Crystals that contain phosphorus and their minimum optical phonon frequency, elastic constant C33 and bulk modulus

The minimum optical phonon frequency, elastic constant C33 and bulk modulus of 8 crystals that contain phosphorus were calculated with PET-MAD-S 1.6 in UPET 0.3.1, and the results are collected in the following table.

| crystal | structure | min. optical phonon at Γ (cm⁻¹) | C33 (GPa) | bulk modulus (GPa) |
|---|---|---|---|---|
| Li2SbPO6 | R-3 | 169 | 312.15 | 190.2 |
| AlBP2 | P3m1 | 141 | 283.00 | 96.4 |
| Al3AsP2 | I-4m2 | 113 | 114.99 | 74.8 |
| KTiPBr2 | P-6m2 | 78 | 78.40 | 41.2 |
| Al3B2As2P3 | R3m | 70 | 237.89 | 94.7 |
| InP | wurtzite | 54 | 128.77 | 65.2 |
| AlIn2Sb2P | I-4m2 | 50 | 73.03 | 51.2 |
| Ga2InBi2P | P3m1 | 30 | 91.19 | 44.3 |

Elastic constant C33 and bulk modulus are positively correlated in this set: crystals whose elastic constant C33 is higher mostly have a higher bulk modulus. This does not apply to every pair. KTiPBr2 has a higher elastic constant C33 than AlIn2Sb2P (78.40 GPa and 73.03 GPa) and nevertheless a lower bulk modulus (41.2 GPa and 51.2 GPa). The bulk modulus ranges from 41.2 GPa for KTiPBr2 to 190.2 GPa for Li2SbPO6.